For 9 gallium vacancies, the outward shift of the neighbours and maximum gap near the Fermi level were calculated with PBE, using VASP, and the results are collected in the table.

```
crystal	crystal structure	defect	mean outward shift of neighbours (Å)	max. gap near the Fermi level (eV)
Al2GaAs3	P3m1	Ga vacancy (site 1 of 2), cell of 35 atoms	-0.22	0.52
GaInAsP	R3m	Ga vacancy, cell of 27 atoms	-0.20	0.40
AlGa3In2P6	Cm	Ga vacancy (site 3 of 3), cell of 23 atoms	-0.13	0.78
Ga2AsP	P3m1	Ga vacancy (next to 1 As and 3 P), cell of 35 atoms	-0.11	0.77
GaP	R-3m	Ga vacancy, cell of 27 atoms	0.00	0.36
ScGaN2	R-3m	Ga vacancy, +1% biaxial strain in the (0001) plane, cell of 27 atoms	0.16	1.71
Al2GaN3	Cm	Ga vacancy (site 2 of 2), cell of 23 atoms	0.16	1.89
GaN	zinc blende	Ga vacancy, cell of 31 atoms	0.20	1.05
MnGa2O4	spinel	Ga vacancy, cell of 27 atoms	0.24	1.08
```

As a rule, where the outward shift of the neighbours is larger, the maximum gap near the Fermi level is larger too. The tendency does not hold for the Ga vacancy in GaP compared with the Ga vacancy in Al2GaAs3. With 0.00 Å its outward shift of the neighbours is larger than the -0.22 Å of the Ga vacancy in Al2GaAs3, while its maximum gap near the Fermi level of 0.36 eV is smaller than 0.52 eV. Splitting the table into the 3 crystals that contain arsenic and the rest gives mean outward shift of the neighbours values of -0.18 Å and 0.10 Å.